**Yttrium-doped crystals that contain oxygen and their substitution energy and change in volume per atom**

The table lists 8 yttrium-doped crystals that contain oxygen. For each crystal it gives the substitution energy and change in volume per atom. All values were calculated with PBEsol in the unnamed plane-wave code.

```
crystal,crystal structure,defect,substitution energy (eV),change in volume (%)
CaRuO3,P6_322,"Y-doped, cell of 30 atoms",-1.69,-0.79
SrO2,Cmcm,"Y-doped, cell of 36 atoms",-1.57,-1.54
BaTiO3,P4mm,"Y-doped, cell of 40 atoms",-0.38,-1.76
La2O3,Ia-3,"Y-doped, cell of 40 atoms",-0.29,-1.19
LaAlO3,R-3c,"Y-doped, cell of 40 atoms",0.30,-0.71
ZrHf3O8,P-42m,"Y-doped, cell of 48 atoms",2.28,0.91
Zr3HfO8,I-42m,"Y-doped, cell of 48 atoms",2.28,0.93
ZrHfO4,Pmmn,"Y-doped, cell of 48 atoms",2.39,0.89
```

Of all crystals here, Y-doped ZrHfO4 has the highest substitution energy. Its value is 2.39 eV. The lowest substitution energy is that of Y-doped CaRuO3, at −1.69 eV. Crystals with a larger change in volume per atom mostly have a higher substitution energy as well. This is a tendency, not a strict rule. Compare Y-doped CaRuO3 with Y-doped BaTiO3. The change in volume per atom is larger for Y-doped CaRuO3, at −0.79 % against −1.76 %. The substitution energy of Y-doped CaRuO3, −1.69 eV, is nevertheless lower than that of Y-doped BaTiO3, −0.38 eV. Among the crystals here, 3 contain zirconium. For these, the substitution energy averages 2.32 eV. For all others it averages −0.73 eV.